We calculated the net spin moments per atom of 12 crystals that contain nickel with rSCAN, using Quantum ESPRESSO 7.5. The results are summarized in the table. All geometries had been relaxed with PBEsol prior to the calculations reported here. Mean atomic masses are derived from the formulas and are not outputs of the calculations.

| crystal | net moment per atom (μB) | mean atomic mass (u) |
|---|---|---|
| NiSO4 (Cmcm) | 0.33 | 25.8 |
| Ni2CuPt (P3m1) | 0.37 | 94.0 |
| CoNi4Cu2Pt (P3m1) | 0.58 | 77.0 |
| CoNi2Cu (P3m1) | 0.76 | 60.0 |
| CoNiRu (P3m1) | 0.98 | 72.9 |
| NiO (rock salt) | 1.00 | 37.3 |
| FeCoNi2 (Pmmm) | 1.54 | 58.0 |
| FeCoNiPt (Pmm2) | 1.56 | 92.1 |
| Mn3Ni2Pt3 (P4mm) | 1.77 | 108.4 |
| Mn3Co3Ni2 (P4mm) | 2.15 | 57.4 |
| Fe6NiPt (P4/mmm) | 2.34 | 73.6 |
| Mn2FeNi (P4/mmm) | 2.60 | 56.1 |

The net spin moment per atom ranges from 0.33 μB for NiSO4 to 2.60 μB for Mn2FeNi. No clear trend links the mean atomic mass to the net spin moment per atom in the data shown. Compare CoNiRu (mean atomic mass 72.9 u, net spin moment per atom 0.98 μB) with Fe6NiPt (mean atomic mass 73.6 u, net spin moment per atom 2.34 μB): the first property is nearly equal, the second is not. The mean net spin moment per atom is 2.17 μB among the 3 crystals that contain manganese and 1.05 μB among those that do not.